Using SevenNet-l3i5 in SevenNet 0.13.0, the lattice parameter c and mean nearest-neighbour distance were calculated for 6 crystals of the WC type that contain ruthenium, and these values make up the table below. While the other values come from the calculations, the mean atomic mass is fixed by the formula of each crystal.

```json
[
  {"crystal": "RuMo", "c (Å)": 4.4584, "mean atomic mass (u)": 98.5, "mean nearest-neighbour distance (Å)": 2.747},
  {"crystal": "PtRu", "c (Å)": 4.3518, "mean atomic mass (u)": 148.1, "mean nearest-neighbour distance (Å)": 2.713},
  {"crystal": "IrRu", "c (Å)": 4.3636, "mean atomic mass (u)": 146.6, "mean nearest-neighbour distance (Å)": 2.697},
  {"crystal": "CuRu", "c (Å)": 4.3557, "mean atomic mass (u)": 82.3, "mean nearest-neighbour distance (Å)": 2.663},
  {"crystal": "AlRu", "c (Å)": 3.9163, "mean atomic mass (u)": 64.0, "mean nearest-neighbour distance (Å)": 2.578},
  {"crystal": "RuSi", "c (Å)": 3.5745, "mean atomic mass (u)": 64.6, "mean nearest-neighbour distance (Å)": 2.467}
]
```

At 4.4584 Å, the lattice parameter c of RuMo is the largest in the table, whereas RuSi has the smallest lattice parameter c, with 3.5745 Å. The lattice parameter c and the mean nearest-neighbour distance appear to be linked, since a larger lattice parameter c generally comes with a larger mean nearest-neighbour distance in this set. Not all crystals fit this pattern, as the case of IrRu and PtRu shows: the lattice parameter c of IrRu is larger (4.3636 Å against 4.3518 Å), while its mean nearest-neighbour distance is smaller (2.697 Å against 2.713 Å).